A table of volume per atom and density for crystals that contain bromine

The following table gives calculated values for the volume per atom and density of 12 crystals that contain bromine. The calculations were carried out in UPET with PET-MAD-S 1.6. We should point out that the mean atomic mass is simply obtained from the formula and was not calculated.

```
crystal             volume per atom (Å³)  density (g/cm³)  mean atomic mass (u)
Ag5Br4F (I4/mmm)                   23.82              6.1                 87.80
Ba2BrClF2 (P4mm)                   24.54              4.8                 71.34
CsTlBrCl (P4mm)                    41.03              4.6                113.16
Cs6Br4O (R-3c)                     43.24              4.0                103.01
Rb12IBr10Cl (C2/m)                 35.73              3.8                 82.79
Cs4BaBr6 (R-3c)                    45.75              3.8                104.40
Rb6Br5Cl (C2/m)                    34.66              3.8                 78.98
CsLiBr2 (P4/nmm)                   33.34              3.7                 74.91
Na4TlBrCl4 (R-3m)                  24.88              3.5                 51.80
Rb3Na2Br5 (I4/mmm)                 35.93              3.2                 70.19
KBrF4 (I4/mcm)                     17.47              3.1                 32.50
NaLiB2Br8 (Amm2)                   32.21              3.0                 57.57
```

Of the crystals in the table, Ag5Br4F has the highest density, 6.1 g/cm³, and NaLiB2Br8 has the lowest, 3.0 g/cm³. The table suggests a connection between density and mean atomic mass. Crystals with a higher density usually show a higher mean atomic mass as well. Not every crystal fits this picture. For Ba2BrClF2 the density is 4.8 g/cm³, which is higher than the 3.8 g/cm³ of Cs4BaBr6, but for Cs4BaBr6 the mean atomic mass is 104.40 u, and that of Ba2BrClF2, 71.34 u, is lower. Density is mean atomic mass over volume per atom, and both quantities matter. The atoms of Cs4BaBr6 are heavier than those of Ba2BrClF2, but they also occupy more space, 45.75 Å³ against 24.54 Å³. This larger volume per atom is what makes Cs4BaBr6 the less dense of the two. One more exception can be observed. Here Ag5Br4F shows a higher density than CsTlBrCl, with 6.1 g/cm³ against 4.6 g/cm³, while the mean atomic mass of Ag5Br4F (87.80 u) is lower than that of CsTlBrCl (113.16 u). The comparison of CsTlBrCl and Ag5Br4F shows that heavier atoms do not always mean a higher density. The volume per atom of CsTlBrCl is 41.03 Å³, while that of Ag5Br4F is 23.82 Å³. Dividing mass by volume per atom, we find that the extra room taken by the atoms of CsTlBrCl gives it the lower density. The 3 crystals that contain sodium have a mean density of 3.2 g/cm³, while the others have a mean of 4.2 g/cm³.